The table gives elastic constant C44, maximum zone-centre phonon frequency without LO shift and bulk modulus of 11 crystals that contain nickel. These are calculated values, obtained with PET-OMAD-S in UPET.

```
crystal,structure,C44 (GPa),"max. phonon at Γ, no LO shift (cm⁻¹)",bulk modulus (GPa)
SrNiCl6,R-3m,22.54,338,19.24
Ni3Pb2S2,R-3m,33.95,369,66.39
La2ZnNiSe6,R-3,15.12,229,67.25
CaNi2Ge2,I4/mmm,45.33,260,93.38
NiSb,NiAs type,64.42,257,113.77
YNi2,cubic Laves,61.58,267,121.89
ZrNiSn,half-Heusler,60.98,227,125.41
TiNiSb,half-Heusler,43.58,232,126.64
NiCu3,Cu3Au type,93.57,267,165.44
MgNiO3,R-3,92.99,668,173.15
VGaNi2,Heusler,106.99,226,192.18
```

The trend is positive. Crystals whose elastic constant C44 is higher usually show a higher bulk modulus. NiSb and TiNiSb do not fit. With 64.42 GPa against 43.58 GPa, NiSb has the higher elastic constant C44. Its bulk modulus, 113.77 GPa, is nonetheless lower than that of TiNiSb, 126.64 GPa.